The table lists the band gaps of 8 crystals that contain oxygen, calculated with SCAN in VASP. All crystal structures had first been relaxed with PBE, and the calculations start from these. The mean atomic mass in the table is fixed by the formula of each crystal, so no calculation is needed for it.

```
crystal    structure  band gap (eV)  mean atomic mass (u)
ZrHfO4         P-4m2          4.773                    56
LiInO2        P4/mmm          0.000                    38
SrSnO3          P3m1          0.616                    51
Bi2TeO2       I4/mmm          0.000                   116
AlRuBi2O6     P4/mmm          0.000                    64
WSiO5             Pm          2.777                    42
KLaNb2O6      P4/mmm          0.000                    46
ZrTiSn2O6        R3m          2.418                    47
```

In this table, the mean atomic mass and the band gap show no clear relation to each other.